### Density and Debye temperature of crystals that contain sulfur from calculation

For 10 crystals that contain sulfur, the table reports density and Debye temperature. All entries come from Stillinger-Weber calculations run in LAMMPS.

| crystal | density (g/cm³) | elastic Debye temperature (K) |
|---|---|---|
| Hg7Te5S2 (Cm) | 8.071 | 149 |
| HgS (zinc blende) | 7.687 | 203 |
| Cd6Te3Se2S (Pm) | 5.722 | 223 |
| Zn2Hg2SeS3 (R3m) | 6.346 | 247 |
| Cd4TeSe2S (Pm) | 5.610 | 247 |
| Zn2Cd2TeSe2S (P3m1) | 5.426 | 273 |
| ZnCd4HgS6 (Cm) | 5.238 | 296 |
| Zn3TeSeS (P3m1) | 5.056 | 308 |
| Zn3SeS2 (Imm2) | 4.466 | 326 |
| Zn5Cd3S8 (Pm) | 4.425 | 340 |

At 340 K, the Debye temperature of Zn5Cd3S8 is the highest listed. Hg7Te5S2 sits at the other end with 149 K. Across the table, density mostly falls as Debye temperature increases, so a higher Debye temperature tends to mean a lower density. For Zn2Hg2SeS3 (Debye temperature 247 K, density 6.346 g/cm³) and Cd6Te3Se2S (Debye temperature 223 K, density 5.722 g/cm³), the tendency fails: the higher Debye temperature belongs to Zn2Hg2SeS3, yet its density is higher. The 6 crystals that contain zinc have a mean Debye temperature of 298 K, the others one of 206 K.